**Single layers that contain tellurium: ionisation energy and electron affinity**

Each row of the table is one of 9 single layers that contain tellurium. The columns give the ionisation energy and electron affinity from rSCAN calculations. GPAW was used for all of them. Structure relaxation was done separately, with r2SCAN.

```
crystal      ionisation energy (eV)  electron affinity (eV)
Zr3TeSeS4                      6.21                    5.18
Hf3TeSeS4                      6.13                    4.98
In3TeSeS                       6.09                    4.27
Ga3TeSeS                       5.94                    3.78
Al3TeSeS                       5.93                    3.81
GaIn5Te3Se3                    5.88                    4.10
GaIn3Te4                       5.66                    4.17
HfTeSe                         5.04                    4.75
TiPt2TeSe4S                    5.03                    4.83
```

The electron affinity and the ionisation energy show no clear relation in this table. The ionisation energy is highest for Zr3TeSeS4 (6.21 eV). It is lowest for TiPt2TeSe4S (5.03 eV).